### Calculated distance to the site's neighbours and change in volume per atom for point defects in crystals that contain titanium

Using UPET with PET-MAD-S 1.6, we computed the distance to the site's neighbours and change in volume per atom of 11 point defects in crystals that contain titanium. The table summarizes the results.

<table>
<tr><th>crystal</th><th>crystal structure</th><th>defect</th><th>mean distance to neighbours (Å)</th><th>change in volume (%)</th></tr>
<tr><td>BaSr2Ti3O9</td><td>P-3m1</td><td>16.7% Ni</td><td>1.9159</td><td>-1.69</td></tr>
<tr><td>TiTaAl2</td><td>Pmmm</td><td>Mo-doped, cell of 32 atoms</td><td>2.8199</td><td>-0.60</td></tr>
<tr><td>YTi2Ga4</td><td>I4/mmm</td><td>Si-doped, cell of 28 atoms</td><td>2.7735</td><td>-0.59</td></tr>
<tr><td>Ti4TaC5</td><td>R-3m</td><td>6.67% N</td><td>2.2189</td><td>-0.29</td></tr>
<tr><td>TiTaNb2N4</td><td>P3m1</td><td>6.25% C, +1.5% biaxial strain in the (0001) plane</td><td>2.1612</td><td>-0.05</td></tr>
<tr><td>Hf2TiN3</td><td>I4/mmm</td><td>Sn-doped, cell of 30 atoms</td><td>2.2191</td><td>0.51</td></tr>
<tr><td>TiMoCN</td><td>P3m1</td><td>B-doped, cell of 32 atoms</td><td>2.2360</td><td>0.66</td></tr>
<tr><td>TiAl3Cu</td><td>P3m1</td><td>Rh-doped, cell of 30 atoms</td><td>2.6740</td><td>0.79</td></tr>
<tr><td>Ti4Si3Ge</td><td>Fmmm</td><td>Sc-doped, cell of 32 atoms</td><td>2.8360</td><td>1.09</td></tr>
<tr><td>TiSn3Se4S4</td><td>Cm</td><td>Br-doped, cell of 24 atoms</td><td>2.8610</td><td>2.22</td></tr>
<tr><td>TiAg</td><td>P4/nmm</td><td>25% In</td><td>2.9583</td><td>2.24</td></tr>
</table>

Looking across the table, change in volume per atom and distance to the site's neighbours mostly move together, a larger change in volume per atom usually meaning a larger distance to the site's neighbours. Despite a change in volume per atom of 0.51 %, larger than the -0.60 % of Mo-doped TiTaAl2, Sn-doped Hf2TiN3 has a distance to the site's neighbours of 2.2191 Å, which is smaller than the 2.8199 Å of Mo-doped TiTaAl2.

Mean distance to the site's neighbours: 2.2054 Å for the 3 crystals that contain nitrogen, 2.6322 Å for the others. In this set, the distance to the site's neighbours is largest for TiAg with 25% In (2.9583 Å) and smallest for BaSr2Ti3O9 with 16.7% Ni (1.9159 Å).